## Densities of states near the Fermi level across crystals of space group Pnnm

The densities of states near the Fermi level below were calculated for 10 crystals of space group Pnnm with PBEsol, using VASP 6.6.1. Structures come from an earlier relaxation with PBE. The mean atomic mass follows from the formula alone and was not calculated.

| crystal | DOS within 0.2 eV of the Fermi level (states/eV per atom) | mean atomic mass (u) |
|---|---|---|
| PtGe2 | 0.372 | 113.45 |
| FeSb2 | 0.871 | 99.79 |
| Ge2Sn | 0.489 | 87.99 |
| AgAs2 | 0.256 | 85.90 |
| CuSe2 | 0.496 | 73.83 |
| CuAs2 | 0.431 | 71.13 |
| CoAs2 | 0.345 | 69.59 |
| NiAs2 | 0.427 | 69.51 |
| Al2Sn | 0.479 | 57.56 |
| CuS2 | 0.443 | 42.56 |

There is no clear link between density of states near the Fermi level and mean atomic mass here. FeSb2 tops the table in density of states near the Fermi level with 0.871 states/eV per atom, while AgAs2 is at the bottom with 0.256 states/eV per atom.